This table collects SevenNet-l3i5+D3(BJ) results for the formation energy and mean nearest-neighbour distance of 14 crystals of space group P1. I performed the calculations with SevenNet. Note on the mass column: these values follow from the formulas and were not computed.

| crystal | formation energy (eV/atom) | mean nearest-neighbour distance (Å) | mean atomic mass (u) |
|---|---|---|---|
| HfSi2PbN4O2 | −1.158 | 1.7832 | 53.0 |
| GaAlAs2 | −0.378 | 2.4575 | 61.6 |
| Al4GaAs2P3 | −0.503 | 2.3716 | 42.0 |
| Mo3Se2S4 | −0.896 | 2.4337 | 63.8 |
| SiGeO4 | −2.206 | 1.6650 | 27.5 |
| Ba3SrSn4O8 | −2.095 | 2.2323 | 68.9 |
| ZrHf3O8 | −3.570 | 2.0816 | 62.9 |
| ZrTi3O8 | −3.117 | 1.9110 | 30.2 |
| Al2GaInN4 | −0.874 | 1.9313 | 36.8 |
| YTaBr7Cl | −1.517 | 2.5367 | 86.5 |
| Bi4Sb4Te10SeS | −0.214 | 2.9541 | 135.5 |
| ZrTi2Si3O12 | −2.890 | 1.6881 | 25.7 |
| Mg3ZnSi2Ge2O12 | −2.389 | 1.7567 | 26.6 |
| Mg4Si3GeN8 | −1.183 | 1.8331 | 22.9 |

Crystals with a higher mean atomic mass tend to have a larger mean nearest-neighbour distance as well. An exception is found for SiGeO4 and Mg4Si3GeN8: the mean atomic mass of SiGeO4 is higher (27.5 u against 22.9 u), yet its mean nearest-neighbour distance is smaller (1.6650 Å against 1.8331 Å). In terms of mean nearest-neighbour distance, Bi4Sb4Te10SeS (2.9541 Å) and SiGeO4 (1.6650 Å) mark the two ends of the set.

Some of these crystals exist only on paper, and calculations like mine do not show whether all of them can be made.